**Band gap, ionisation energy and electron affinity, films that contain phosphorus**

The band gap, ionisation energy and electron affinity of 8 films that contain phosphorus were calculated with PBEsol, using CP2K, and are given in the table. Structures were relaxed beforehand with PBE.

| crystal | crystal structure | film | band gap (eV) | ionisation energy (eV) | electron affinity (eV) |
|---|---|---|---|---|---|
| InP(110) | zinc blende | 8.4 Å | 1.20 | 5.4 | 4.2 |
| InBP2(11-20) | P3m1 | 7.3 Å | 0.57 | 5.0 | 4.4 |
| Al3Ga2As3P2(100) | Imm2 | 4.0 Å | 1.89 | 5.8 | 3.9 |
| AlIn4P5(11-20) | R3m | 8.3 Å | 1.41 | 5.5 | 4.1 |
| Na3PSe4(100) | P-42_1c | 11.1 Å | 1.41 | 5.4 | 4.0 |
| In2AsP(110) | I-42d | 17.2 Å | 0.52 | 4.9 | 4.4 |
| Al3GaPN3(11-20) | P3m1 | 6.6 Å | 1.44 | 5.0 | 3.6 |
| Ga3SbAsP(010) | Cm | 6.2 Å | 0.19 | 5.0 | 4.8 |

Ionisation energy spans from 4.9 eV for In2AsP(110) to 5.8 eV for Al3Ga2As3P2(100). Crystals with a larger band gap mostly have a higher ionisation energy, with some exceptions. Al3GaPN3(11-20) and InP(110) go against this: Al3GaPN3(11-20) has the larger band gap (1.44 eV against 1.20 eV) but the lower ionisation energy (5.0 eV against 5.4 eV). Ionisation energy averages 5.4 eV over the 3 crystals that contain aluminium and 5.1 eV over the remaining ones.